For 8 crystals of three elements I have put together the mean nearest-neighbour distances below. None of these numbers are measured. They come from PET-OMat-S calculations run in UPET 0.3.1. Unlike the other columns, the mean atomic mass is simply worked out from the formula and is not a computed result.

```
crystal            mean nearest-neighbour distance (Å)  mean atomic mass (u)
TaWTe8 (P422)                                     2.85                   139
Mn2BiSb (P-6m2)                                   2.80                   110
TaSO (Pmn2_1)                                     2.11                    76
Mn4Si3Ge (R3)                                     2.32                    47
Ni7RuSi8 (Cm)                                     2.31                    46
AlCo2Si (P2_1)                                    2.32                    43
LaAlO3 (P6_3/mmc)                                 1.98                    43
Y2GeO5 (C2/c)                                     1.93                    41
```

- The mean nearest-neighbour distance is largest for TaWTe8 (2.85 Å) and smallest for Y2GeO5 (1.93 Å).
- As a rough guide, the crystals whose mean atomic mass is higher are mostly also the ones whose mean nearest-neighbour distance is larger.
- The tendency does not hold for TaSO and AlCo2Si. Although TaSO has a higher mean atomic mass (76 u against 43 u), its mean nearest-neighbour distance (2.11 Å) is smaller than that of AlCo2Si (2.32 Å).